The table below collects the calculated densities of states near the Fermi level of 9 crystals that contain selenium, obtained with PBE in GPAW 26.7.0. All structures had first been relaxed with rev-vdW-DF2. Unlike the other columns, the mean atomic mass comes from the formula, not from the calculations.

```
crystal     structure  DOS within 0.2 eV of the Fermi level (states/eV per atom)  mean atomic mass (u)
CdPbSeS          Amm2                                                      0.114                 107.7
Pt2Se3S            Pm                                                      0.191                 109.9
TaWSe4          P-6m2                                                      0.428                 113.4
NbWSe4          P-6m2                                                      0.460                  98.8
TiWTe2Se2       P-6m2                                                      0.460                 107.5
TaWTe2Se2       P-6m2                                                      0.521                 129.7
FeSbSe4         P-6m2                                                      0.575                  82.2
TaFeSe4         P-6m2                                                      0.676                  92.1
NbPtTe2Se2       P2/m                                                      0.711                 116.9
```

- The density of states near the Fermi level ranges from 0.114 states/eV per atom for CdPbSeS to 0.711 states/eV per atom for NbPtTe2Se2.
- Judging from this table, the mean atomic mass says little about the density of states near the Fermi level.
- Despite almost equal mean atomic masses, 107.7 u for CdPbSeS and 107.5 u for TiWTe2Se2, the two differ clearly in density of states near the Fermi level: 0.114 states/eV per atom against 0.460 states/eV per atom.

These calculations leave open whether all of the crystals can be made. Some of them exist only on paper.